The table lists work function and density of states near the Fermi level for 6 films with (10-10) faces that contain nitrogen, all calculated with AM05 in SIESTA 5.4.2. All structures come from an earlier relaxation with PBEsol, a different method.

| crystal | crystal structure | film | work function (eV) | DOS within 0.2 eV of the Fermi level (states/eV per atom) |
|---|---|---|---|---|
| Zr2NbC2N(10-10) | P-3m1 | 5.6 Å | 3.38 | 0.58 |
| Zr2AlN(10-10) | P6_3/mmc | 5.6 Å | 3.53 | 0.73 |
| TiNbN2(10-10) | P-3m1 | 5.0 Å | 3.62 | 0.60 |
| HfTi2N3(10-10) | P-3m1 | 10.6 Å | 3.63 | 0.44 |
| TiMoN2(10-10) | P-3m1 | 9.8 Å | 3.88 | 0.47 |
| TaN(10-10) | P-62m | 16.4 Å | 3.89 | 0.24 |

Looking at the density of states near the Fermi level alone, the range runs from 0.24 states/eV per atom for TaN(10-10) to 0.73 states/eV per atom for Zr2AlN(10-10). The density of states near the Fermi level and the work function tend to move in opposite directions: a crystal whose density of states near the Fermi level is higher usually has a smaller work function. Against the trend, the work function of Zr2AlN(10-10) (3.53 eV) is larger than that of Zr2NbC2N(10-10) (3.38 eV), even though the density of states near the Fermi level of Zr2AlN(10-10) is higher, 0.73 states/eV per atom against 0.58 states/eV per atom.